**Results on net spin moment per atom and density of states near the Fermi level for crystals that contain manganese**

Calculations with Quantum ESPRESSO 7.5 at the PBEsol level have now been completed for 9 crystals that contain manganese, and the table gives their net spin moment per atom and density of states near the Fermi level. All structures come from an earlier relaxation with PBE. Mean atomic masses were taken from the formulas, not from the calculations.

```json
[
  {"crystal": "MnNi3Pt3Ru", "structure": "P4mm", "net moment per atom (μB)": 0.92, "DOS within 0.2 eV of the Fermi level (states/eV per atom)": 1.284, "mean atomic mass (u)": 114.7},
  {"crystal": "MnCoPd3Pt3", "structure": "Pmm2", "net moment per atom (μB)": 0.96, "DOS within 0.2 eV of the Fermi level (states/eV per atom)": 1.247, "mean atomic mass (u)": 127.3},
  {"crystal": "MnPt3", "structure": "Cu3Au type", "net moment per atom (μB)": 1.06, "DOS within 0.2 eV of the Fermi level (states/eV per atom)": 0.817, "mean atomic mass (u)": 160.0},
  {"crystal": "VMnP", "structure": "P4/nmm", "net moment per atom (μB)": 0.34, "DOS within 0.2 eV of the Fermi level (states/eV per atom)": 0.792, "mean atomic mass (u)": 45.6},
  {"crystal": "MnFePd6", "structure": "P4/mmm", "net moment per atom (μB)": 1.11, "DOS within 0.2 eV of the Fermi level (states/eV per atom)": 0.734, "mean atomic mass (u)": 93.7},
  {"crystal": "Mn3Zn2Tl", "structure": "P4/mmm", "net moment per atom (μB)": 1.73, "DOS within 0.2 eV of the Fermi level (states/eV per atom)": 0.685, "mean atomic mass (u)": 83.3},
  {"crystal": "MnAs", "structure": "NiAs type", "net moment per atom (μB)": 1.45, "DOS within 0.2 eV of the Fermi level (states/eV per atom)": 0.676, "mean atomic mass (u)": 64.9},
  {"crystal": "MnSnTe3", "structure": "R3", "net moment per atom (μB)": 0.64, "DOS within 0.2 eV of the Fermi level (states/eV per atom)": 0.478, "mean atomic mass (u)": 111.3},
  {"crystal": "Sr2MnCrO6", "structure": "P4/mmm", "net moment per atom (μB)": 0.50, "DOS within 0.2 eV of the Fermi level (states/eV per atom)": 0.435, "mean atomic mass (u)": 37.8}
]
```

No clear connection between mean atomic mass and net spin moment per atom appears in these results. At 1.73 μB, the net spin moment per atom of Mn3Zn2Tl is the largest in the set, while VMnP comes lowest with 0.34 μB.